**Crystals of space group Ibam that contain arsenic: lattice parameter c, formation energy, volume per atom and maximum atomic spin moment**

The table lists the lattice parameter c, formation energy, volume per atom and maximum atomic spin moment of 13 crystals of space group Ibam that contain arsenic, calculated with PBE in VASP 6.6.1.

```
crystal      c (Å)  formation energy (eV/atom)  volume per atom (Å³)  max. spin moment of an atom (μB)
K3MnAs2       6.73                       −0.33                 32.51                               3.6
K2NaMnAs2     6.59                       −0.38                 28.29                               3.7
K2NaNiAs2     6.43                       −0.31                 26.88                               0.0
Ba2FeAs2      6.34                       −0.79                 30.05                               2.9
K2VPbAs2      6.28                       −0.26                 30.36                               1.3
Ba2Ni3As2P2   6.03                       −0.73                 20.14                               0.0
Na3VAs2       6.03                       −0.40                 23.55                               0.2
Ba2Mn2CuAs4   5.97                       −0.62                 23.51                               2.8
Na3FeAs2      5.91                       −0.33                 23.25                               2.9
Ba2Fe3As4     5.70                       −0.59                 23.13                               2.0
Ba2Co3As2P2   5.33                       −0.67                 22.74                               0.0
Co2PtAs2      5.16                       −0.09                 14.63                               0.0
Nb4V2As5      5.10                       −0.45                 16.22                               0.0
```

The formation energy of Co2PtAs2, −0.09 eV/atom, is the highest value in the table, and that of Ba2FeAs2, −0.79 eV/atom, is the lowest. In this table, the formation energy and the volume per atom show no clear relation. For the 5 crystals that contain barium, the mean formation energy comes to −0.68 eV/atom. The remaining crystals have a mean of −0.32 eV/atom.

With PBE, volumes usually come out slightly larger than measured, so the densities are slightly too low.